The table below lists the gap between filled and empty levels and maximum atomic spin moment of 10 point defects in crystals that contain oxygen, all calculated with DD-RSH-CAM in the unnamed code. Note for reference: the atomic positions and cells were relaxed with r2SCAN before these calculations were run.

```
crystal   crystal structure                        defect  gap between filled and empty levels (eV)  max. spin moment of an atom (μB)
Ca2VO3                 C2/m  Ca vacancy, cell of 47 atoms                                     1.321                              2.44
Ni2SiO4              spinel    Cr-doped, cell of 28 atoms                                     4.261                              1.87
WO3                  P4/ncc    Mg-doped, cell of 32 atoms                                     0.975                              1.52
GeO2                 rutile    Co-doped, cell of 24 atoms                                     3.042                              1.51
ScHfTaO6             P4_2nm  Ta vacancy, cell of 35 atoms                                     2.934                              1.31
MgWO4                  P2/c    Cu-doped, cell of 24 atoms                                     6.093                              0.91
HfSiO4             I4_1/amd     V-doped, cell of 48 atoms                                     5.769                              0.81
LaNbO4               I4_1/a    Ru-doped, cell of 48 atoms                                     3.506                              0.60
SiO2                  I-42d    Bi-doped, cell of 48 atoms                                     4.809                              0.21
HfNb3O6                 R-3     Y-doped, cell of 40 atoms                                     0.714                              0.15
```

The gap between filled and empty levels and the maximum atomic spin moment show no obvious connection across these crystals. The maximum atomic spin moment ranges from 0.15 μB for Y-doped HfNb3O6 up to 2.44 μB for the Ca vacancy in Ca2VO3.